Below are 9 crystals of space group Fd-3m with their net spin moment per atom and band gap on the k-point mesh. We computed them with r2SCAN, using VASP. The structures were relaxed beforehand with PBE+U. Zero stands for any gap under 0.1 eV.

| crystal | net moment per atom (μB) | gap on the k-point mesh (eV) |
|---|---|---|
| Co2Sb2O7 | 0.00 | 0.7 |
| VInO2 | 0.50 | 0.0 |
| Mn2Ni2OF6 | 0.00 | 2.1 |
| Y2V2O7 | 0.18 | 0.0 |
| Mn2Zn2OF6 | 0.00 | 0.8 |
| LiCoO2 | 0.00 | 1.9 |
| Ni2Pb2OF6 | 0.00 | 1.4 |
| Ta2Co2O6F | 0.48 | 0.0 |
| Cr2Sb2O7 | 0.73 | 0.0 |

A larger net spin moment per atom tends to go with a smaller band gap on the k-point mesh.